## Crystals of space group P-6m2: densities of states near the Fermi level

Below you find the densities of states near the Fermi level of 11 crystals of space group P-6m2. None of these values were measured. They were calculated with MS2 in VASP. All structures had been relaxed in advance. That relaxation used PBEsol, a different method. The mean atomic mass was not computed by the program. It is simply worked out from the formula.

```
crystal    mean atomic mass (u)  DOS within 0.2 eV of the Fermi level (states/eV per atom)
TaNb4N5                    62.3                                                        0.1
MnGa2SiO6                  31.8                                                        0.1
MnGa2SnO6                  40.9                                                        0.2
Zn4CuAs3                   68.7                                                        0.3
ZnCu6Ge                    64.9                                                        0.3
ZrMoN2                     53.8                                                        0.4
HfMoN2                     75.6                                                        0.4
ZrNbN2                     53.0                                                        0.5
AgAu2Sn                   155.1                                                        0.5
Co3Au3Sn2                 125.6                                                        0.6
TaCo6W                     89.8                                                        0.8
```

The density of states near the Fermi level and the mean atomic mass tend to move together. Where the density of states near the Fermi level is higher, the mean atomic mass is usually higher too. A few crystals may not follow this. Take ZrNbN2 and Zn4CuAs3 as a counterexample. Their density of states near the Fermi level values are 0.5 states/eV per atom and 0.3 states/eV per atom. Their mean atomic mass values are 53.0 u and 68.7 u. So ZrNbN2 has the higher density of states near the Fermi level, but its mean atomic mass is lower.